Calculated minimum direct gap, mean nearest-neighbour distance and formation energy of crystals that contain scandium

The following table gives minimum direct gap, mean nearest-neighbour distance and formation energy for 8 crystals that contain scandium. These are calculated values, obtained with VASP at the SCAN+rVV10 level. Unlike the other columns, the mean atomic mass is fixed by the formula and not calculated. Whether each of these crystals can actually be prepared is not shown by such calculations, and some of them are purely hypothetical.

```
crystal                minimum direct gap (eV)  mean nearest-neighbour distance (Å)  mean atomic mass (u)  formation energy (eV/atom)
ScVO4 (I4_1/amd)                         2.990                               1.7734                    27                      −3.246
ScTaPb2O6 (Pmm2)                         3.082                               2.0417                    74                      −2.614
ScTaSn2O6 (Fm-3m)                        2.176                               2.1601                    56                      −2.466
ScSiS3 (P-31m)                           1.369                               2.2348                    34                      −1.456
ScInSeS (R3m)                            1.669                               2.7292                    68                      −1.426
ScRhTe (half-Heusler)                    0.527                               2.6961                    92                      −1.252
ScSiSe3 (P-31m)                          1.428                               2.3679                    62                      −1.186
ScSiTe3 (P-31m)                          1.174                               2.5584                    91                      −0.743
```

- ScTaPb2O6 shows the largest minimum direct gap in the table, at 3.082 eV, whilst ScRhTe shows the smallest, at 0.527 eV.
- A higher formation energy tends to go with a smaller minimum direct gap, although not in every case.
- This does not hold for every pair. ScTaPb2O6 has the higher formation energy (−2.614 eV/atom against −3.246 eV/atom for ScVO4), yet its minimum direct gap is larger: 3.082 eV against 2.990 eV.